Using the unnamed code with HSE12s, we computed the density and volume per atom of 8 crystals that contain germanium. The table summarizes the results. No calculation is needed for the mean atomic mass, which the formula fixes.

```
crystal    structure  density (g/cm³)  mean atomic mass (u)  volume per atom (Å³)
Si4Ge3C        P-43m             3.96                 42.78                 17.93
Si2GeC         P-4m2             3.91                 35.20                 14.96
Cd2Ge3          C2/m             6.97                 88.54                 21.10
Mg2Ge3          C2/m             4.56                 53.30                 19.43
Zn2Ge3          C2/m             6.43                 69.73                 18.00
SiGe     zinc blende             3.92                 50.36                 21.33
Si4GeC3        P-43m             3.66                 27.63                 12.53
Al2Ge3          Fmmm             5.10                 54.37                 17.69
```

Of all entries, Cd2Ge3 has the highest density, at 6.97 g/cm³, and Si4GeC3 the lowest, at 3.66 g/cm³. Crystals with a higher mean atomic mass tend to have a higher density as well. Despite a mean atomic mass of 50.36 u, higher than the 42.78 u of Si4Ge3C, SiGe has a density of 3.92 g/cm³, which is lower than the 3.96 g/cm³ of Si4Ge3C. Dividing the mean atomic mass by the volume per atom gives the density. For mass in u and volume in Å³, a factor of 1.6605 converts the result to g/cm³.